The table lists the calculated surface energy and mean nearest-neighbour distance of 12 films with (110) faces, obtained at the PET-OMat-S level with UPET.

| crystal | crystal structure | film | surface energy (J/m²) | mean nearest-neighbour distance (Å) |
|---|---|---|---|---|
| HgTe(110) | zinc blende | 7.1 Å | 0.1 | 2.83 |
| YInN2(110) | P4/mmm | 4.8 Å | 0.7 | 2.29 |
| LaPtGe(110) | I4_1md | 4.5 Å | 0.9 | 2.58 |
| Nb2VCN2(110) | I4/mmm | 8.6 Å | 1.1 | 2.09 |
| Zn2NiCu(110) | Pmmm | 4.2 Å | 1.2 | 2.52 |
| VCo2Sn(110) | Heusler | 8.4 Å | 1.4 | 2.43 |
| ZrCo2Sn(110) | Heusler | 8.8 Å | 1.5 | 2.60 |
| TiCo(110) | CsCl type | 16.6 Å | 1.7 | 2.53 |
| ZnRu2Si(110) | P4/mmm | 4.1 Å | 2.0 | 2.50 |
| VNiPt(110) | Imm2 | 8.7 Å | 2.0 | 2.52 |
| TiTaRu2(110) | Heusler | 6.6 Å | 2.2 | 2.65 |
| Ni4W(110) | I4/m | 8.0 Å | 2.6 | 2.49 |

Among these crystals, HgTe(110) had the largest mean nearest-neighbour distance, at 2.83 Å, and Nb2VCN2(110) the smallest, at 2.09 Å. The mean nearest-neighbour distances did not follow the surface energies in any evident way.